We calculated the band gap and mean nearest-neighbour distance of 8 crystals that contain oxygen with PW91, using Quantum ESPRESSO, and list them in the following table.

```
crystal           structure  band gap (eV)  mean nearest-neighbour distance (Å)
Li2NbBiO6               R-3            1.3                               1.9842
HfO2                 P2_1/c            4.1                               2.0783
PbZrO3                 P4mm            2.2                               2.1483
Lu2O3                 P-3m1            4.3                               2.2001
CaHfO3     cubic perovskite            3.7                               2.2193
BaZrO3     cubic perovskite            3.2                               2.2889
Sb2O3                 P-3m1            0.5                               2.2922
La2O3                 P-3m1            3.9                               2.4447
```

Compared across the table, mean nearest-neighbour distance and band gap follow no evident pattern.